The minimum direct gaps given here for 6 crystals of space group C2/m were obtained by calculation, using LDA as implemented in VASP 6.6.1. All crystal structures in this set come from an earlier relaxation with PBEsol. The column with the mean atomic mass is derived from the formula of each crystal rather than calculated.

| crystal | minimum direct gap (eV) | mean atomic mass (u) |
|---|---|---|
| Na2HfZnO4 | 3.2 | 44.23 |
| TaAlO4 | 4.4 | 45.32 |
| ScAlCu2O4 | 2.1 | 32.88 |
| GaInO3 | 1.6 | 46.51 |
| K2BiSbTe4 | 1.2 | 114.92 |
| Pb6TeSe2S3 | 0.2 | 135.41 |

In most cases, a crystal whose mean atomic mass is higher has a minimum direct gap that is smaller, although there are exceptions. Compare TaAlO4 with ScAlCu2O4. Although TaAlO4 has the higher mean atomic mass (45.32 u, against 32.88 u for ScAlCu2O4), its minimum direct gap of 4.4 eV is larger than the 2.1 eV of ScAlCu2O4. TaAlO4 has the largest minimum direct gap in this set, 4.4 eV, while Pb6TeSe2S3 has the smallest, 0.2 eV. These results do not tell whether every crystal listed can actually be made. Some are known only from calculations.